## How crystals of space group P2/m that contain carbon compare in lattice parameter b and Debye temperature

For 10 crystals of space group P2/m that contain carbon, the lattice parameter b and Debye temperature were calculated with PET-OMat-S in UPET 0.3.1, and the table gathers the results.

```
crystal     b (Å)  elastic Debye temperature (K)
CrMoTe2C2  3.1543                         371.58
TaNbC      3.1283                         411.69
CrMoSe2C2  3.0669                         452.83
Ta8NbWC10  3.1649                         526.85
TaNbW2C4   3.1435                         537.27
ZrHf2C2N   3.2756                         563.68
CrMoC2S2   3.0351                         568.47
TaNb2C3    3.1793                         600.91
VWCN       2.8786                         607.94
Zr6CN5     3.2649                         632.35
```

No other crystal in the table reaches the Debye temperature of Zr6CN5, 632.35 K, and none falls below that of CrMoTe2C2, 371.58 K. Set against each other, the Debye temperatures and lattice parameters b of these crystals scatter without a clear pattern. Among the 3 crystals that contain nitrogen, the mean Debye temperature is 601.32 K, compared with 495.66 K among the others.